The lattice parameter a and band gap of crystals of space group P-43m that contain tellurium

The following table gathers calculated lattice parameter a and band gap for 14 crystals of space group P-43m that contain tellurium. The calculations were performed in VASP 6.6.1 at the r2SCAN level. The mean atomic mass depends only on the formula and is therefore not a calculated quantity.

```
crystal,a (Å),band gap (eV),mean atomic mass (u)
Mg3ZnTe4,6.377,2.4,81.09
Cd3HgTe4,6.563,0.7,131.03
MgHg3Te4,6.547,0.3,142.06
Mn3ZnTe4,6.308,0.5,92.57
Mg3HgTe4,6.489,1.5,97.99
ZnCd3Te4,6.450,1.3,114.13
MgMn3Te4,6.400,1.2,87.44
Mg3BeTe4,6.263,2.9,74.04
Y4P2Te3,6.939,0.3,88.93
CaLi3GaTe4,6.455,1.0,71.22
MgZn3Te4,6.202,1.9,91.36
CdSn3Te4,7.022,0.0,122.37
CdHg3Te4,6.574,0.0,153.07
MgCd3Te4,6.537,1.6,108.99
```

A larger band gap tends to go with a smaller lattice parameter a in this table. Compare MgCd3Te4 with Mn3ZnTe4: the band gap is larger for MgCd3Te4 (1.6 eV, against 0.5 eV), whereas the lattice parameter a is larger (6.537 Å, against 6.308 Å). Down the group, the band gap decreases steadily: MgZn3Te4 1.9 eV, MgCd3Te4 1.6 eV, MgHg3Te4 0.3 eV.